### Sheets that contain gallium: mean nearest-neighbour distance and layer spacing

Here we collect calculated values of the mean nearest-neighbour distance and layer spacing for 9 sheets that contain gallium. Every value comes from MACE-MPA-0+D3(BJ) calculations run in MACE 0.3.16.

| crystal | form | mean nearest-neighbour distance (Å) | layer spacing (Å) |
|---|---|---|---|
| Ga4TeSeS2 | 2 layers | 2.435 | 7.9862 |
| GaSe | 2 layers | 2.457 | 8.0628 |
| Ga2SeS | turned 180°, S over Ga | 2.410 | 8.0789 |
| GaSbTeSe2 | 3 layers | 2.741 | 9.3779 |
| Ga5InTe5Se | 2 layers | 2.576 | 7.3019 |
| Ga4N3Cl3 | 2 layers | 1.963 | 7.1972 |
| GaTlTeSe | 3 layers | 2.656 | 8.1925 |
| GaInSe2 | 4 layers | 2.577 | 8.3469 |
| GaIn3Se4 | 2 layers | 2.599 | 8.4736 |

For the layer spacing, the extremes are GaSbTeSe2 (9.3779 Å) and Ga4N3Cl3 (7.1972 Å), the former being the largest and the latter the smallest. There is a tendency, rather than a strict rule, for a larger layer spacing to accompany a larger mean nearest-neighbour distance. Compare Ga2SeS with Ga5InTe5Se. The layer spacing is 8.0789 Å for Ga2SeS and 7.3019 Å for Ga5InTe5Se, so Ga2SeS has the larger layer spacing, but its mean nearest-neighbour distance is smaller: 2.410 Å against 2.576 Å.